## Crystals of two elements: longitudinal speed of sound, formation energy, shear modulus and maximum zone-centre phonon frequency without LO shift

Below you will find 8 crystals of two elements. Their longitudinal speed of sound, formation energy, shear modulus and maximum zone-centre phonon frequency without LO shift were computed with vdW-DF-cx in SIESTA 5.4.2.

| crystal | structure | longitudinal speed of sound (km/s) | formation energy (eV/atom) | shear modulus (GPa) | max. phonon at Γ, no LO shift (cm⁻¹) |
|---|---|---|---|---|---|
| Mg2Sn | antifluorite | 4.833 | -0.21 | 29.63 | 231 |
| YIn3 | Cu3Au type | 3.702 | -0.48 | 30.44 | 168 |
| CaAl2 | P6/mmm | 6.747 | -0.32 | 42.57 | 352 |
| Mg2Ge | antifluorite | 6.037 | -0.30 | 43.60 | 265 |
| VGa | P4/mmm | 5.716 | -0.19 | 59.90 | 284 |
| CoMo2 | Fmmm | 6.156 | 0.04 | 79.88 | 267 |
| CuIr | WC type | 4.815 | 0.15 | 91.21 | 246 |
| ReMo2 | Fmmm | 5.998 | 0.07 | 134.30 | 244 |

If you compare pairs of crystals, the one with the higher shear modulus mostly also has the higher formation energy. Compare CaAl2 with Mg2Sn: CaAl2 has a higher shear modulus (42.57 GPa versus 29.63 GPa), and still its formation energy of -0.32 eV/atom is lower than the -0.21 eV/atom of Mg2Sn. ReMo2 comes out on top in shear modulus, at 134.30 GPa, while Mg2Sn sits at the bottom with 29.63 GPa.